# Densities of states near the Fermi level across a set of crystals that contain platinum

The table below gives the densities of states near the Fermi level of 17 crystals that contain platinum, calculated with revPBE in Quantum ESPRESSO 7.5. Keep in mind that the structures were not relaxed with the same method: the relaxation was done with PBE. The mean atomic mass in the table is not a calculated result. It follows directly from the chemical formula.

| crystal | DOS within 0.2 eV of the Fermi level (states/eV per atom) | mean atomic mass (u) |
|---|---|---|
| PtIrSi2 (P2_1/m) | 0.14 | 111 |
| AlNiPtAs (Pmn2_1) | 0.32 | 89 |
| Cs2AuPtH6 (Fm-3m) | 0.18 | 66 |
| Zr6Ga2Pt (P-62m) | 1.07 | 98 |
| HgPtPb4 (I422) | 0.41 | 204 |
| Pt4SiGe3 (Pm) | 0.25 | 128 |
| In3Pt3Sn2 (Pmm2) | 0.34 | 146 |
| Co2PdPtO4 (C2/m) | 0.19 | 60 |
| Cd3Pt3Sn2 (Pmm2) | 0.37 | 145 |
| CoNiPt2Si4 (Pm) | 0.27 | 78 |
| Na4PtO4 (I4/m) | 1.05 | 39 |
| Cs2AuPtO6 (Fm-3m) | 1.26 | 75 |
| Co2PdPtSi2 (P-4m2) | 0.51 | 79 |
| Ni2PtSi6 (P-3m1) | 0.31 | 53 |
| Cs2AuPtF6 (Fm-3m) | 0.18 | 77 |
| Al4CoNiPt2 (Pm) | 0.42 | 77 |
| Pt4Si3Ge (R3m) | 0.22 | 117 |

Of all the crystals listed, Cs2AuPtO6 has the highest density of states near the Fermi level (1.26 states/eV per atom) and PtIrSi2 the lowest (0.14 states/eV per atom). Sorting the table by mean atomic mass does not put the density of states near the Fermi level in any recognisable order.